Films with (0001) faces: surface energy, work function and mean nearest-neighbour distance

Calculations with PBE in GPAW gave the surface energy, work function and mean nearest-neighbour distance of 10 films with (0001) faces, which are listed in the table.

| crystal | crystal structure | film | surface energy (J/m²) | work function (eV) | mean nearest-neighbour distance (Å) |
|---|---|---|---|---|---|
| Pt2Si3(0001) | P6_3/mmc | 12.1 Å | 1.09 | 4.378 | 2.4517 |
| Co(0001) | P6_3/mmc | 6.1 Å | 2.16 | 4.968 | 2.4537 |
| Cu(0001) | hcp | 12.6 Å | 1.28 | 4.755 | 2.5666 |
| NbSi2(0001) | P6_422 | 8.8 Å | 2.25 | 4.004 | 2.5810 |
| Te(0001) | P3_221 | 4.0 Å | 0.39 | 4.121 | 2.6023 |
| Rh(0001) | hcp | 6.6 Å | 1.99 | 5.238 | 2.6821 |
| Nb3Te4(0001) | P6_3/m | 5.5 Å | 0.69 | 4.456 | 2.7359 |
| Mg3Au(0001) | P6_3/mmc | 8.5 Å | 0.84 | 3.205 | 2.7869 |
| In3Cd(0001) | P6_3/mmc | 13.5 Å | 0.32 | 3.811 | 3.2990 |
| Pb(0001) | hcp | 11.9 Å | 0.23 | 3.765 | 3.4399 |

- Where the surface energy was higher, the mean nearest-neighbour distance was mostly smaller.
- NbSi2(0001) and Pt2Si3(0001) did not fit this. The surface energy of NbSi2(0001) was higher (2.25 J/m² against 1.09 J/m²), but its mean nearest-neighbour distance, 2.5810 Å, was larger than the 2.4517 Å of Pt2Si3(0001).
- At the two ends of the range of surface energy stood NbSi2(0001) with 2.25 J/m² and Pb(0001) with 0.23 J/m².